Mean nearest-neighbour distance, density of states near the Fermi level and work function for a set of films with (101) faces

Below are mean nearest-neighbour distance, density of states near the Fermi level and work function of 12 films with (101) faces, calculated with r2SCAN using the unnamed plane-wave code.

```
crystal         crystal structure                     film  mean nearest-neighbour distance (Å)  DOS within 0.2 eV of the Fermi level (states/eV per atom)  work function (eV)
Y2BiO2(101)                I4/mmm                    3.7 Å                                 2.34                                                       0.34                 3.5
TaMoN(101)                 P4/nmm                    8.6 Å                                 2.13                                                       0.49                 4.6
Ti5Al2Sb8(101)                  –  11 Å, Al at the surface                                 2.77                                                       0.49                 4.1
Al4Ni5Cu(101)              P4/mmm                   11.3 Å                                 2.42                                                       0.52                 4.3
TiAu4(101)                   I4/m                    6.7 Å                                 2.69                                                       0.67                 5.0
Co2Sn3Bi(101)                   –   8 Å, Bi at the surface                                 2.60                                                       0.75                 4.1
Nb8Au(101)                 I4/mmm                   12.7 Å                                 2.75                                                       0.96                 3.6
Th2Cu(101)                 I4/mcm                    4.4 Å                                 2.79                                                       1.05                 3.1
Zr2Rh(101)                 I4/mcm                   10.5 Å                                 2.68                                                       1.20                 3.7
Th2Ag(101)                 I4/mcm                    6.8 Å                                 3.09                                                       1.43                 3.2
Th2Al(101)                 I4/mcm                    4.5 Å                                 3.05                                                       1.51                 3.2
Sc2Sb(101)                 P4/nmm                    3.7 Å                                 2.85                                                       1.74                 2.3
```

The largest mean nearest-neighbour distance in the table belongs to Th2Ag(101), at 3.09 Å, and the smallest to TaMoN(101), at 2.13 Å. On the whole, density of states near the Fermi level follows mean nearest-neighbour distance: where the mean nearest-neighbour distance is larger, the density of states near the Fermi level tends to be higher.

The trend does not hold for Ti5Al2Sb8(101) and Co2Sn3Bi(101). Although the mean nearest-neighbour distance of Ti5Al2Sb8(101) is larger (2.77 Å versus 2.60 Å), its density of states near the Fermi level is lower (0.49 states/eV per atom versus 0.75 states/eV per atom). Likewise, Nb8Au(101) has a larger mean nearest-neighbour distance than Zr2Rh(101), 2.75 Å compared with 2.68 Å, while its density of states near the Fermi level is lower, with 0.96 states/eV per atom for Nb8Au(101) and 1.20 states/eV per atom for Zr2Rh(101). Ti5Al2Sb8(101) and Th2Cu(101) match closely in mean nearest-neighbour distance (2.77 Å, 2.79 Å) and still differ clearly in density of states near the Fermi level (0.49 states/eV per atom, 1.05 states/eV per atom).